Here are 9 crystals that contain calcium together with their minimum optical phonon frequency, maximum zone-centre phonon frequency without LO shift and minimum direct gap. These values are calculated, not measured: the method is PBEsol, and the program is VASP. The mean atomic mass needs no calculation of the electronic structure. The formula is enough to give it.

| crystal | min. optical phonon at Γ (cm⁻¹) | max. phonon at Γ, no LO shift (cm⁻¹) | mean atomic mass (u) | minimum direct gap (eV) |
|---|---|---|---|---|
| CaAs2O6 (P-31m) | 188.9 | 728.91 | 31.77 | 3.871 |
| CaHfS3 (P3m1) | 101.5 | 366.87 | 62.95 | 1.437 |
| Ca2AuAs (Heusler) | 64.2 | 194.52 | 88.01 | 0.190 |
| CaCu2O2 (I4_1/amd) | 47.8 | 631.15 | 39.83 | 1.367 |
| CaAlInTe2S2 (C2) | 43.2 | 456.02 | 71.60 | 2.248 |
| CaCl2 (Pbcn) | 42.9 | 252.51 | 36.99 | 5.641 |
| CaSi6N8 (Imm2) | -25.5 | 1077.54 | 21.38 | 3.478 |
| BaCaTi2O6 (Imm2) | -102.4 | 799.88 | 36.91 | 2.274 |
| CaLiHfNbO6 (F-43m) | -209.4 | 932.75 | 41.44 | 2.513 |

As a rule, a larger minimum direct gap tends to come with a lower mean atomic mass in this table, though not in every case. Compare CaAlInTe2S2 and CaCu2O2. CaAlInTe2S2 has the larger minimum direct gap, 2.248 eV against 1.367 eV. But its mean atomic mass, 71.60 u, is higher than the 39.83 u of CaCu2O2.

Before going on, check the phonon frequencies for negative values. A negative value here means the frequency is imaginary, and that in turn means the structure is not stable in this form.